We calculated the gap between filled and empty levels and maximum atomic spin moment of 7 nitrogen vacancies in crystals that contain nitrogen with LDA as implemented in GPAW 26.7.0, and the table that follows reports the values obtained.

```
crystal    crystal structure                                               defect  gap between filled and empty levels (eV)  max. spin moment of an atom (μB)
InB2N3                     –                   N vacancy, sheet, cell of 23 atoms                                      0.51                             0.194
TiSiN2O                 P2_1  N vacancy (next to 1 Si and 2 Ti), cell of 29 atoms                                      0.22                             0.344
SiGeN2O                   Cm  N vacancy (next to 2 Ge and 1 Si), cell of 29 atoms                                      0.16                             0.117
Si9Ge3N16                 P1           N vacancy (site 7 of 16), cell of 27 atoms                                      0.11                             0.155
Ge4SN4O                   Cm            N vacancy (site 2 of 2), cell of 29 atoms                                      0.07                             0.109
Si3N4                   P31c            N vacancy (site 4 of 4), cell of 27 atoms                                      0.00                             0.111
Si3Ge3N8                 P-6           N vacancy (next to 3 Ge), cell of 27 atoms                                      0.00                             0.084
```

On the whole, the gap between filled and empty levels is larger where the maximum atomic spin moment is larger, even if not every pair of crystals follows this pattern. An exception to the trend appears when the N vacancy in TiSiN2O is compared with the N vacancy in InB2N3. The maximum atomic spin moment of the N vacancy in TiSiN2O, 0.344 μB, is larger than that of the N vacancy in InB2N3, 0.194 μB, and still its gap between filled and empty levels is smaller, 0.22 eV against 0.51 eV. The calculated maximum atomic spin moment reaches its largest value for the N vacancy in TiSiN2O, namely 0.344 μB, and its smallest for the N vacancy in Si3Ge3N8, namely 0.084 μB. If only the 4 crystals that contain germanium are considered, the average maximum atomic spin moment is 0.116 μB, whereas the other crystals give an average of 0.216 μB.